Data brief: density and volume per atom of crystals that contain palladium

Using r2SCAN in the unnamed plane-wave code, the density and volume per atom were calculated for 13 crystals that contain palladium, and the results are tabulated below. Unlike the other columns, the mean atomic mass comes from the formula alone.

```
crystal	density (g/cm³)	volume per atom (Å³)	mean atomic mass (u)
Na2PdC2 (P-3m1)	3.272	17.909	35.3
Rb2AgPdF6 (I4/mmm)	5.049	16.419	49.9
Co2PdRuSi8 (Pmmm)	5.518	13.794	45.8
TiPdSi2 (Pmc2_1)	5.922	14.752	52.6
PdPtSi4 (Fdd2)	7.193	15.922	69.0
TiPdGe (half-Heusler)	7.275	17.265	75.6
TiTaPd2Si4 (Pm)	7.614	15.102	69.2
In4Ni6AgPd (Pmm2)	8.677	16.357	85.5
PdPt3Te8 (R-3)	9.654	24.546	142.7
In2CuAg4Pd (Pmm2)	10.058	17.151	103.9
In2CuAgPd4 (Pm)	10.751	15.962	103.3
TiPd7 (I4/mmm)	11.077	14.856	99.1
Li2Cd2Pd7Pt5 (I-42m)	13.477	15.086	122.4
```

PdPt3Te8 has the largest volume per atom (24.546 Å³), while Co2PdRuSi8 has the smallest volume per atom (13.794 Å³). In this table the volume per atom and the mean atomic mass show no clear relation. TiPdSi2 (14.752 Å³) and TiPd7 (14.856 Å³) differ little in volume per atom. Their mean atomic mass, however, is 52.6 u and 99.1 u respectively.